### Calculated density of states near the Fermi level and distance to the site's neighbours of point defects in crystals that contain sulfur

Calculations with PBE+D3(BJ) in VASP gave the density of states near the Fermi level and distance to the site's neighbours shown here for 8 point defects in crystals that contain sulfur.

```
crystal   crystal structure                      defect  DOS within 0.4 eV of the Fermi level (states/eV per atom)  mean distance to neighbours (Å)
NbSeS                   R3m                     8.33% P                                                       0.57                            2.447
V2W2TeS7               P3m1                     14.3% P                                                       0.55                            2.427
PtTeS                 P-3m1  Bi-doped, cell of 24 atoms                                                       0.43                            2.777
TaS2              CdI2 type  Cl-doped, cell of 27 atoms                                                       0.33                            2.623
VWS4                  P-6m2  Cl-doped, cell of 24 atoms                                                       0.32                            2.424
TiSeS                  P3m1  Te-doped, cell of 27 atoms                                                       0.30                            2.758
TaMoS4                P-3m1  Cr-doped, cell of 36 atoms                                                       0.28                            2.350
ZrSnTeS3               P3m1  Bi-doped, cell of 36 atoms                                                       0.26                            2.778
```

No clear relation between distance to the site's neighbours and density of states near the Fermi level is seen in this table.